Lattice parameter a, density and formation energy of crystals of space group P-62m that contain nitrogen

For 12 crystals of space group P-62m that contain nitrogen, the lattice parameter a, density and formation energy were computed at the PET-OMat-S level in UPET 0.3.1 and are listed here. We did not compute the mean atomic mass. It was obtained from the chemical formula.

| crystal | a (Å) | density (g/cm³) | mean atomic mass (u) | formation energy (eV/atom) |
|---|---|---|---|---|
| TaW2N3 | 5.02 | 15.431 | 98 | -0.559 |
| NbVCrN3 | 5.00 | 6.536 | 40 | -0.849 |
| VN | 4.91 | 5.754 | 32 | -1.008 |
| NbV2N3 | 5.04 | 6.389 | 39 | -1.017 |
| TaNb5N6 | 5.18 | 9.261 | 61 | -1.081 |
| TaNb2N3 | 5.17 | 10.408 | 68 | -1.088 |
| TaN | 5.23 | 14.003 | 97 | -1.188 |
| Sc3Te3N | 7.19 | 5.128 | 76 | -1.219 |
| Lu3Te3N | 7.42 | 8.089 | 132 | -1.325 |
| Y3Te3N | 7.52 | 5.540 | 95 | -1.434 |
| ZrHf2Ta3N6 | 5.30 | 13.284 | 90 | -1.449 |
| Sc5GaN6 | 6.37 | 3.951 | 32 | -1.576 |

As a tendency, a higher formation energy went with a smaller lattice parameter a in this table. The trend did not hold for TaW2N3 and VN: TaW2N3 had the higher formation energy (-0.559 eV/atom, against -1.008 eV/atom for VN), but its lattice parameter a, 5.02 Å, was larger than that of VN, 4.91 Å. At the top of the range for formation energy was TaW2N3 with -0.559 eV/atom. At the bottom was Sc5GaN6 with -1.576 eV/atom.